## Maximum atomic spin moment and gap between filled and empty levels of point defects in crystals that contain sodium: calculated values

For 11 point defects in crystals that contain sodium, the maximum atomic spin moment and gap between filled and empty levels were calculated with LAK, using VASP, and are listed below. All calculations start from structures relaxed earlier with PBE.

| crystal | crystal structure | defect | max. spin moment of an atom (μB) | gap between filled and empty levels (eV) |
|---|---|---|---|---|
| NaCrSe2 | R-3m | Cr vacancy, cell of 27 atoms | 3.10 | 0.00 |
| NaTa2AgS6 | C2/m | W-doped, cell of 30 atoms | 0.76 | 0.16 |
| NaAlO2 | R-3m | Al vacancy, +1.2% biaxial strain in the (0001) plane, cell of 27 atoms | 0.38 | 0.03 |
| NaLi2PS4 | I-4 | As-doped, cell of 32 atoms | 0.38 | 1.22 |
| NaLi3H4 | Pm-3m | Hg-doped, cell of 64 atoms | 0.35 | 0.63 |
| Na5Ag3O4 | I4/mmm | Na vacancy (10-fold site), cell of 23 atoms | 0.24 | 0.00 |
| KNaTiF6 | F-43m | Ba-doped, cell of 36 atoms | 0.24 | 0.00 |
| Na3Sb | P6_3/mmc | Pb-doped, cell of 24 atoms | 0.20 | 0.72 |
| NaLi7O4 | P-43m | Cd-doped, cell of 48 atoms | 0.19 | 0.68 |
| Cs2Na2TeS | P4mm | Cs vacancy (14-fold site), cell of 23 atoms | 0.12 | 0.00 |
| KNaSb2O6 | R3 | Na vacancy, cell of 39 atoms | 0.07 | 0.00 |

The maximum atomic spin moment and the gap between filled and empty levels appear unrelated in these data. For the 3 crystals that contain lithium, the mean gap between filled and empty levels is 0.84 eV. The remaining entries average 0.11 eV.